The table lists effective hole mass and effective electron mass for 11 crystals that contain sulfur, calculated with r2SCAN+rVV10 in VASP. Geometries come from an earlier relaxation with r2SCAN+D3(BJ). The mean atomic mass is not a calculated result. It follows from the formula.

```
crystal             hole mass (mₑ)  electron mass (mₑ)  mean atomic mass (u)
GeS2 (Ibam)                   1.85               0.629                  45.6
WMoTe2S2 (Cm)                 1.34               0.536                  99.9
Si3GeS8 (I-42m)               0.91               0.576                  34.4
Mo3TeSeS4 (Cm)                0.91               0.632                  69.2
WMoSe2S2 (Pm)                 0.80               0.606                  83.6
WMo3Se2S6 (Pmm2)              0.76               0.565                  68.5
SI (Aea2)                     0.64               0.822                  79.5
Bi4Sb4TeSe5S6 (Pm)            0.49               0.202                 101.9
GaTlS2 (P-6m2)                0.34               0.147                  84.6
Ga3In5Se5S3 (Pm)              0.30               0.160                  79.6
In4Se3S (Cm)                  0.25               0.129                  91.0
```

The effective hole mass ranges from 0.25 mₑ for In4Se3S to 1.85 mₑ for GeS2. As a rule, though not without exceptions, a crystal with a larger effective electron mass also has a larger effective hole mass. The comparison between SI and WMoTe2S2 breaks the pattern. The effective electron mass is 0.822 mₑ for SI and 0.536 mₑ for WMoTe2S2, but the effective hole mass of SI, 0.64 mₑ, is smaller than the 1.34 mₑ found for WMoTe2S2.